**Crystals that contain zinc, minimum optical phonon frequency, mean nearest-neighbour distance and formation energy**

Below are the minimum optical phonon frequency, mean nearest-neighbour distance and formation energy for 10 crystals that contain zinc. I computed every value with SevenNet-0 in SevenNet 0.13.0.

```
crystal             min. optical phonon at Γ (cm⁻¹)  mean nearest-neighbour distance (Å)  formation energy (eV/atom)
Zn2Ag (I4/mcm)                               -42.98                                 2.63                       0.032
Zr6ZnCu (Pm-3)                                38.17                                 2.82                      -0.055
MgZnHg2Te4 (Pmm2)                             24.07                                 2.77                      -0.426
MgZnSiSe4 (C2/m)                             -84.83                                 2.40                      -0.543
Zn5Cd3Se3S5 (Cm)                              35.83                                 2.43                      -0.699
NaZnHBr2 (Pmmm)                              -60.98                                 2.44                      -0.789
MgZn4S5 (R3m)                                 46.37                                 2.37                      -0.925
Y4ZnN4O (P-43m)                             -195.49                                 2.06                      -1.092
ZnIn2SiO6 (P4/mmm)                          -263.75                                 1.97                      -1.289
Ba2ZnB6O12 (R-3)                              85.18                                 1.53                      -2.567
```

Where the formation energy is higher, the mean nearest-neighbour distance is usually larger too. The rule is not strict. MgZnSiSe4 and NaZnHBr2 do not fit the trend: formation energy -0.543 eV/atom against -0.789 eV/atom, yet mean nearest-neighbour distance 2.40 Å against 2.44 Å, so the mean nearest-neighbour distance of MgZnSiSe4 is smaller. Mean formation energy: -1.649 eV/atom over the 3 crystals that contain oxygen, -0.486 eV/atom over all others. A note on the phonon frequencies: I list imaginary frequencies as negative numbers. Where one appears, the structure is not stable in this form.